For 10 crystals of space group P6_3/mmc, the Young's modulus and minimum optical phonon frequency were computed at the r2SCAN+rVV10 level with the unnamed code. The table gives the results.

\begin{tabular}{lrr}
\hline
crystal & Young's modulus (GPa) & min. optical phonon at Γ (cm⁻¹) \\
\hline
VTe2 & 47.53 & 21.44 \\
TaSe2 & 66.79 & 17.42 \\
Pb3BPO3 & 68.15 & 22.25 \\
MoTe2 & 71.06 & 23.74 \\
WTe2 & 76.83 & 21.69 \\
MoSe2 & 84.64 & 24.93 \\
WSe2 & 91.41 & 21.79 \\
WS2 & 104.73 & 24.86 \\
MoB2 & 568.68 & 120.09 \\
TaB2 & 584.10 & 93.67 \\
\hline
\end{tabular}

As the minimum optical phonon frequency grows, the Young's modulus tends to grow with it, though not in every case. An exception appears between Pb3BPO3 (minimum optical phonon frequency 22.25 cm⁻¹, Young's modulus 68.15 GPa) and WTe2 (minimum optical phonon frequency 21.69 cm⁻¹, Young's modulus 76.83 GPa). The minimum optical phonon frequency is higher for Pb3BPO3, but its Young's modulus is lower. Likewise, MoTe2 has a higher minimum optical phonon frequency than WSe2 (23.74 cm⁻¹ against 21.79 cm⁻¹), and still its Young's modulus is lower: 71.06 GPa for MoTe2, 91.41 GPa for WSe2.